For 14 films with (010) faces, the ionisation energy, band gap and electron affinity were calculated with r2SCAN using VASP, and the results are collected in the table below. Before these calculations, all structures were relaxed using PBE.

| crystal | crystal structure | film | ionisation energy (eV) | band gap (eV) | electron affinity (eV) |
|---|---|---|---|---|---|
| GePbO4(010) | Cmmm | 13.7 Å | 7.748 | 0.2 | 7.53 |
| GeSnO4(010) | P2_1/c | 9.4 Å | 8.439 | 2.0 | 6.44 |
| CuSbSe2(010) | Pnma | 10.1 Å | 5.094 | 0.6 | 4.45 |
| Nb2Se3(010) | P2_1/m | 5.2 Å | 4.856 | 0.4 | 4.45 |
| NaNO2(010) | Imm2 | 8.2 Å | 6.521 | 2.1 | 4.37 |
| Ge2SnTe3(010) | Cm | 4.3 Å | 4.781 | 0.6 | 4.14 |
| Al5GaSb6(010) | Cm | 19.8 Å | 4.989 | 0.9 | 4.06 |
| CuAsS(010) | Pnma | 5.7 Å | 5.107 | 1.1 | 4.00 |
| BiSb3Te3Se3(010) | Cm | 8.3 Å | 5.120 | 1.1 | 4.00 |
| TaNbO5(010) | Cm | 7.7 Å | 6.795 | 2.8 | 3.95 |
| ZrTiO4(010) | P2_12_12 | 5.1 Å | 7.031 | 3.3 | 3.71 |
| GaAlN2(010) | Pmc2_1 | 16.5 Å | 5.984 | 2.6 | 3.40 |
| Si2Ge(010) | Imm2 | 5.9 Å, H-capped | 5.033 | 1.8 | 3.27 |
| YTaO4(010) | P2/c | 5.5 Å | 7.995 | 5.2 | 2.82 |

At the top of the range for electron affinity is GePbO4(010), with 7.53 eV. At the bottom is YTaO4(010), with 2.82 eV. On the whole, the electron affinity is smaller where the band gap is larger. GeSnO4(010) and Ge2SnTe3(010) go against this tendency. The band gap is larger for GeSnO4(010) (2.0 eV) than for Ge2SnTe3(010) (0.6 eV), whereas the electron affinity of GeSnO4(010), 6.44 eV, is larger than that of Ge2SnTe3(010), 4.14 eV.